Crystals that contain cadmium: elastic constant C33, maximum zone-centre phonon frequency without LO shift and elastic constant C12

For 16 crystals that contain cadmium, the elastic constant C33, maximum zone-centre phonon frequency without LO shift and elastic constant C12 shown below come from calculations with PET-OMat-S, run in UPET.

```
crystal,C33 (GPa),"max. phonon at Γ, no LO shift (cm⁻¹)",C12 (GPa)
La4CdS6O (P6_3mc),129.57,358,52.94
Mg4CdO5 (I-4m2),139.39,626,47.50
CdFe2Co4Si (R-3m),276.29,373,126.87
Be3CdSeS3 (R3m),180.73,606,35.52
K5Cd2As3 (I4/mmm),40.05,155,16.26
Mg2Zn5CdSe8 (R3m),94.14,312,37.41
Mg2Cd2HgTe5 (P3m1),56.60,257,27.87
Mg4CdCoO6 (P-3m1),289.61,632,84.63
CrCd2O4 (I4/mmm),206.73,649,149.77
CdNiSe2 (R3m),81.49,226,48.27
Zn3Cd3TeS5 (P3m1),105.47,316,40.95
ScCd2 (I4_1/amd),62.44,197,51.48
LaCd2Ge2 (P-3m1),79.06,169,39.61
ZnCdHgS3 (P3m1),102.96,305,38.40
Cd4SnSe5 (I4/mmm),100.68,147,41.55
VCrCd2Pt2 (R3m),143.45,191,85.18
```

CrCd2O4 tops the list for maximum zone-centre phonon frequency without LO shift with 649 cm⁻¹, while Cd4SnSe5 comes last with 147 cm⁻¹. Where the maximum zone-centre phonon frequency without LO shift is higher, the elastic constant C33 is mostly higher too.

Mg2Zn5CdSe8 and VCrCd2Pt2 go against this tendency. Mg2Zn5CdSe8 has the higher maximum zone-centre phonon frequency without LO shift (312 cm⁻¹ against 191 cm⁻¹), yet its elastic constant C33 is lower than that of VCrCd2Pt2: 94.14 GPa compared with 143.45 GPa. In maximum zone-centre phonon frequency without LO shift, Mg4CdO5 and Mg4CdCoO6 hardly differ (626 cm⁻¹ and 632 cm⁻¹), yet the elastic constant C33 of Mg4CdO5 is 139.39 GPa while that of Mg4CdCoO6 is 289.61 GPa. On average, the maximum zone-centre phonon frequency without LO shift comes to 566 cm⁻¹ for the 4 crystals that contain oxygen, and to 271 cm⁻¹ for the rest.

Whether all of these crystals can be made is a question such calculations do not answer, and a few exist only on paper.